**Density, Fermi velocity, formation energy and density of states near the Fermi level for a set of crystals of two elements**

We consider 15 crystals of two elements. Their density, Fermi velocity, formation energy and density of states near the Fermi level, given in the table, are results of r2SCAN+rVV10 calculations carried out in VASP 6.6.1.

```
crystal     structure  density (g/cm³)  mean Fermi velocity (×10⁵ m/s)  formation energy (eV/atom)  DOS within 0.2 eV of the Fermi level (states/eV per atom)
V2W            I4/mmm            11.28                             4.3                      −0.054                                                       1.13
NiMo           P4/mmm             9.97                             4.0                       0.059                                                       1.05
LaZn        CsCl type             6.52                             4.1                      −0.326                                                       0.99
MgPd3      Cu3Au type             9.48                             3.3                      −0.459                                                       0.89
LaCu        CsCl type             7.04                             5.7                      −0.107                                                       0.78
NbAg        CsCl type             9.44                             3.6                       0.560                                                       0.69
LaSe        rock salt             6.43                             7.0                      −2.281                                                       0.59
HgTe        rock salt             9.79                             8.0                      −0.058                                                       0.57
VMo3            Fm-3m             9.40                             6.7                      −0.106                                                       0.51
HfAu2          I4/mmm            17.51                             3.3                      −0.620                                                       0.48
CuO            P4/nmm             5.81                             5.3                      −0.593                                                       0.45
Hg2Sn    antifluorite            10.41                            10.9                       0.118                                                       0.35
ZrN         rock salt             7.27                            10.5                      −2.072                                                       0.32
LaC2           I4/mmm             5.33                             7.6                      −0.391                                                       0.32
MgB          P6_3/mmc             2.22                            11.2                       0.245                                                       0.22
```

On the whole, crystals with a higher Fermi velocity have a lower density of states near the Fermi level. The tendency does not hold in every case. Compare LaCu and HfAu2: the former has the higher Fermi velocity (5.7 ×10⁵ m/s against 3.3 ×10⁵ m/s), but its density of states near the Fermi level is higher (0.78 states/eV per atom against 0.48 states/eV per atom).